We report here the gap between filled and empty levels and maximum atomic spin moment of 6 point defects in crystals that contain sulfur. Each value comes from a WC calculation run in GPAW 26.7.0. Structural relaxation had been done separately, with PBE, prior to the calculations reported here.

| crystal | crystal structure | defect | gap between filled and empty levels (eV) | max. spin moment of an atom (μB) |
|---|---|---|---|---|
| Co3Sn2S2 | R-3m | Co vacancy, cell of 27 atoms | 0.000 | 0.168 |
| CaS | zinc blende | As-doped, cell of 32 atoms | 0.000 | 0.261 |
| ZnSnS2 | – | 11.1% In, sheet | 0.168 | 0.130 |
| Na6Sn2S7 | C2/c | Nb-doped, cell of 30 atoms | 0.081 | 0.415 |
| K6BiSbS8 | Cm | 16.7% Sr | 0.076 | 0.131 |
| LiCrSeS | R3m | S-on-Se antisite, cell of 28 atoms | 0.933 | 2.779 |

For these crystals, knowing the maximum atomic spin moment says little about the gap between filled and empty levels.